# Results for crystals that contain niobium: volume per atom and density

For 9 crystals that contain niobium, volume per atom and density were calculated with SevenNet-l3i5 using SevenNet 0.13.0. The results are given below.

```
crystal,structure,volume per atom (Å³),density (g/cm³)
Ta2NbAs2P,Pm,18.3,9.6
TiTaNb2Cu4,P4mm,15.0,9.2
NbWSi2Ge2,Cm,14.9,8.9
NbMnCo3Cu3,P-4m2,12.2,8.8
Nb2VN3,C2/m,10.3,7.5
Sr3Nb2SnO9,P4/mmm,13.8,5.7
TaNb5S4O4,Pm,17.6,5.7
Rb8NbGaO8,C2/m,23.3,3.9
Mg4ScNbO8,I-4,13.9,3.1
```

Of all entries, Rb8NbGaO8 shows the largest volume per atom (23.3 Å³) and Nb2VN3 the smallest (10.3 Å³). No clear relation between volume per atom and density is seen in this table. Density is the mean atomic mass divided by the volume per atom. With the mass in u and the volume in Å³, multiplying by 1.6605 gives g/cm³.